The table lists the band gaps of 9 crystals of space group C2/c, calculated at the WC level with Quantum ESPRESSO 7.5. Prior to these calculations, all structures had been relaxed using PBE. The mean atomic mass is fixed by the chemical formula and therefore does not depend on the calculations.

```
crystal    band gap (eV)  mean atomic mass (u)
CaAl4O7              3.9                  21.7
Cr2Cl5               0.2                  40.2
Cr2F5                0.3                  28.4
TiSiGe               0.0                  49.5
AlTlH4               1.0                  39.2
TiSi2O6              3.4                  22.2
CdNiSi2O6            1.3                  32.3
Cr2Br5               0.2                  71.9
K2CO3                3.8                  23.0
```

Of all entries, CaAl4O7 shows the largest band gap, 3.9 eV, whereas the band gap of TiSiGe, 0.0 eV, is the smallest. Crystals with a larger band gap tend to have a lower mean atomic mass. A counterexample is given by AlTlH4 and Cr2F5. With a band gap of 1.0 eV, AlTlH4 exceeds Cr2F5 (0.3 eV) in this respect, but its mean atomic mass, 39.2 u, is higher than the 28.4 u found for Cr2F5.

With WC, calculated band gaps typically fall below those obtained experimentally.